Table of shear modulus, bulk modulus and volume per atom for crystals that contain oxygen

This table holds calculated shear modulus, bulk modulus and volume per atom for 11 crystals that contain oxygen. I ran the calculations in CP2K at the revPBE+D3(BJ) level. I did not calculate the mean atomic mass. It follows directly from the formula of each crystal.

| crystal | structure | shear modulus (GPa) | mean atomic mass (u) | bulk modulus (GPa) | volume per atom (Å³) |
|---|---|---|---|---|---|
| SiO2 | rutile | 226.18 | 20.0 | 290.4 | 7.82 |
| SiO2 | I4_1/amd | 159.25 | 20.0 | 229.2 | 8.58 |
| AlInO3 | R32 | 87.77 | 38.0 | 191.5 | 10.72 |
| SiGeSn2O8 | P2/m | 67.78 | 38.8 | 170.6 | 10.55 |
| MgO | rock salt | 136.15 | 20.2 | 155.4 | 9.42 |
| Mg2GeSnO6 | R3 | 88.15 | 33.6 | 151.2 | 10.74 |
| MgCdO2 | P4/mmm | 73.49 | 42.2 | 140.5 | 11.80 |
| ZnO | wurtzite | 36.44 | 40.7 | 132.2 | 12.18 |
| BaCa2PbO | P4/mmm | 33.42 | 88.1 | 45.5 | 26.62 |
| Ba2CaPbO | P4/mmm | 27.99 | 107.6 | 39.5 | 30.20 |
| AgIO4 | I-42m | 7.00 | 49.8 | 35.5 | 16.64 |

In this table the highest bulk modulus belongs to SiO2 (rutile), with 290.4 GPa, and the lowest bulk modulus to AgIO4, with 35.5 GPa. I find that a larger volume per atom usually goes with a lower bulk modulus here. The tendency does not hold for AlInO3 and MgO. The volume per atom of AlInO3 is larger (10.72 Å³ against 9.42 Å³), but its bulk modulus (191.5 GPa) is higher than that of MgO (155.4 GPa).

Calculations of this kind do not show whether all of these crystals can be made, and some of them exist only on paper.